Results for crystals with the half-Heusler structure: longitudinal speed of sound, elastic constant C11, lattice parameter a and elastic constant C12

For 10 crystals with the half-Heusler structure, I calculated the longitudinal speed of sound, elastic constant C11, lattice parameter a and elastic constant C12 with PET-OMat-S, using UPET. The values are collected below.

| crystal | longitudinal speed of sound (km/s) | C11 (GPa) | a (Å) | C12 (GPa) |
|---|---|---|---|---|
| CuAgSn | 3.6 | 102 | 6.1904 | 65.66 |
| CeCuBi | 3.3 | 116 | 6.7768 | 36.35 |
| AlCoCu | 4.6 | 121 | 5.5269 | 119.47 |
| ScAuGe | 4.2 | 128 | 6.2903 | 89.49 |
| ZnCuP | 5.0 | 136 | 5.6738 | 65.59 |
| MnCoAs | 5.3 | 196 | 5.5156 | 108.04 |
| CoSiGe | 5.9 | 209 | 5.5141 | 115.38 |
| TiPtSi | 5.4 | 231 | 5.8956 | 129.20 |
| RuMoSi | 6.5 | 292 | 5.8053 | 178.57 |
| TiCoP | 7.5 | 302 | 5.4460 | 123.31 |

CeCuBi shows the lowest longitudinal speed of sound (3.3 km/s), and TiCoP the highest (7.5 km/s). The longitudinal speed of sound and the elastic constant C11 broadly rise together. Crystals with a higher longitudinal speed of sound mostly also have a higher elastic constant C11. This does not hold for CuAgSn and CeCuBi. Although the longitudinal speed of sound of CuAgSn is higher (3.6 km/s compared with 3.3 km/s), its elastic constant C11 is lower (102 GPa compared with 116 GPa).